This page collects calculated elastic constant C33, maximum zone-centre phonon frequency without LO shift, bulk modulus and elastic constant C44 for 8 crystals of space group P3m1 that contain sulfur. The calculations used PET-OMat-S as implemented in UPET.

| crystal | C33 (GPa) | max. phonon at Γ, no LO shift (cm⁻¹) | bulk modulus (GPa) | C44 (GPa) |
|---|---|---|---|---|
| Mg2Zn2TeS3 | 101 | 370.42 | 51 | 18 |
| MnWSeS | 243 | 324.68 | 93 | 48 |
| Zn5HgSe2S4 | 117 | 319.49 | 60 | 25 |
| MgCdS2 | 85 | 316.13 | 54 | 17 |
| ZnCd2SeS2 | 99 | 300.60 | 52 | 18 |
| Zn6Te3Se2S | 95 | 292.93 | 49 | 21 |
| MgCdSnS3 | 107 | 277.20 | 64 | 30 |
| Hg6Te3Se2S | 64 | 228.66 | 36 | 12 |

Crystals with a higher bulk modulus mostly have a higher elastic constant C33 as well. MgCdS2 and Mg2Zn2TeS3 break the pattern. MgCdS2 has the higher bulk modulus, 54 GPa to 51 GPa, but its elastic constant C33 is lower, 85 GPa to 101 GPa. Across the table the bulk modulus ranges from 36 GPa for Hg6Te3Se2S to 93 GPa for MnWSeS. Among the 3 crystals that contain tellurium, the bulk modulus averages 45 GPa. The other crystals average 65 GPa.